## Computed Grüneisen parameter, heat capacity at 300 K, Debye temperature and minimum optical phonon frequency of crystals that contain chlorine

We calculated Grüneisen parameter, heat capacity at 300 K, Debye temperature and minimum optical phonon frequency for 13 crystals that contain chlorine. The method was PET-OMAD-S. The program was UPET 0.3.1. The results are listed below.

| crystal | structure | Grüneisen parameter at 300 K | isobaric heat capacity at 300 K (J/(K·mol of atoms)) | elastic Debye temperature (K) | min. optical phonon at Γ (cm⁻¹) |
|---|---|---|---|---|---|
| PbCl2 | Pnma | 1.2 | 24.85 | 141.87 | 23.2 |
| BaICl | P4/nmm | 2.0 | 25.66 | 160.02 | 48.0 |
| BaCl2 | fluorite | 2.3 | 25.82 | 164.60 | 122.8 |
| Cs2AgSbCl6 | Fm-3m | 1.8 | 25.44 | 173.69 | 20.9 |
| Ba2CuClO2 | R-3m | 1.1 | 22.71 | 198.08 | 41.6 |
| PbClF | P4/nmm | 2.6 | 25.62 | 202.33 | 45.3 |
| NaAgCl2 | P4/mmm | 2.1 | 25.57 | 223.61 | 51.7 |
| CaCl2 | Pbcn | 0.5 | 23.76 | 234.58 | 44.0 |
| SrCl2 | fluorite | 1.8 | 24.96 | 235.59 | 138.8 |
| Sr2H2BrCl | P4mm | 1.8 | 19.30 | 278.11 | 88.2 |
| CaCl2 | fluorite | 2.1 | 25.05 | 278.44 | 158.1 |
| Sr2NCl | R-3m | 1.6 | 23.80 | 318.26 | 107.1 |
| CaClF | P4/nmm | 1.7 | 23.56 | 400.20 | 140.8 |

The heat capacity at 300 K ranges from 19.30 J/(K·mol of atoms) for Sr2H2BrCl to 25.82 J/(K·mol of atoms) for BaCl2. A larger Grüneisen parameter tends to go with a higher heat capacity at 300 K. Compare Sr2H2BrCl with PbCl2. The Grüneisen parameter of Sr2H2BrCl, 1.8, is larger than the 1.2 of PbCl2. The heat capacity at 300 K of Sr2H2BrCl, 19.30 J/(K·mol of atoms), is lower than the 24.85 J/(K·mol of atoms) of PbCl2. This goes against the tendency. The mean heat capacity at 300 K is 22.69 J/(K·mol of atoms) for the 3 crystals that contain strontium. For the remaining crystals it is 24.80 J/(K·mol of atoms).